## Bulk modulus, Poisson's ratio and maximum zone-centre phonon frequency without LO shift of crystals of space group R-3m: calculated values

Below are the bulk modulus, Poisson's ratio and maximum zone-centre phonon frequency without LO shift of 8 crystals of space group R-3m, all calculated with MACE-MPA-0 using MACE 0.3.16.

| crystal | bulk modulus (GPa) | Poisson's ratio | max. phonon at Γ, no LO shift (cm⁻¹) |
|---|---|---|---|
| Ge3Sn3P8 | 68.6 | 0.39 | 318.6 |
| AlAuS2 | 81.8 | 0.33 | 417.1 |
| In2CN | 108.7 | 0.31 | 440.5 |
| Fe2Co4SiPb | 172.9 | 0.33 | 379.5 |
| AlCo2Rh | 176.6 | 0.29 | 305.2 |
| Hf2Ti2C3N | 265.2 | 0.22 | 681.9 |
| TaNbB2 | 288.4 | 0.23 | 676.6 |
| Hf2Nb3C5 | 307.7 | 0.25 | 659.1 |

The Poisson's ratio and the bulk modulus tend to move in opposite directions in this set. An exception to this is Hf2Nb3C5. Its Poisson's ratio (0.25) is higher than that of Hf2Ti2C3N (0.22), yet its bulk modulus (307.7 GPa) is higher than the 265.2 GPa of Hf2Ti2C3N. In this set, Ge3Sn3P8 has the highest Poisson's ratio and Hf2Ti2C3N the lowest Poisson's ratio, with values of 0.39 and 0.22. The mean Poisson's ratio is 0.26 for the 3 crystals that contain carbon and 0.31 for all other crystals in the table.